### Crystals that contain boron: longitudinal speed of sound, Debye temperature and volume per atom

Listed below are 10 crystals that contain boron with their longitudinal speed of sound, Debye temperature and volume per atom. These are calculated values, obtained with PET-OMAD-S+D3(BJ) in UPET 0.3.1.

| crystal | structure | longitudinal speed of sound (km/s) | elastic Debye temperature (K) | volume per atom (Å³) |
|---|---|---|---|---|
| GaAg2BTeSe3 | P1 | 3.712 | 218.48 | 21.50 |
| Al2In4B2Sb3As5 | P1 | 4.298 | 258.90 | 23.94 |
| Al2BSb2As | I-4m2 | 5.029 | 323.71 | 22.43 |
| Zn3GaBN4 | Cc | 5.092 | 353.76 | 12.04 |
| AlB2Sb3 | C222_1 | 5.148 | 356.49 | 20.60 |
| GaInBN3 | Cm | 6.652 | 480.45 | 10.20 |
| YInB2N4 | R3m | 5.503 | 487.02 | 10.64 |
| AlB3P4 | P-4m2 | 9.348 | 763.99 | 13.13 |
| B2AsN | P-4m2 | 8.846 | 834.81 | 9.33 |
| BN | zinc blende | 15.256 | 1785.66 | 5.79 |

Crystals with a larger volume per atom tend, on the whole, to have a lower Debye temperature. For AlB3P4 and GaInBN3 the tendency is reversed. The volume per atom is 13.13 Å³ for AlB3P4 and 10.20 Å³ for GaInBN3, while the Debye temperature is 763.99 K and 480.45 K, so that the Debye temperature of AlB3P4 is higher despite its larger volume per atom. Taking separately the 5 crystals that contain nitrogen, I find a mean volume per atom of 9.60 Å³, compared with 20.32 Å³ for the other crystals. Of the crystals in the table, Al2In4B2Sb3As5 has the largest volume per atom, at 23.94 Å³, and BN has the smallest volume per atom, at 5.79 Å³.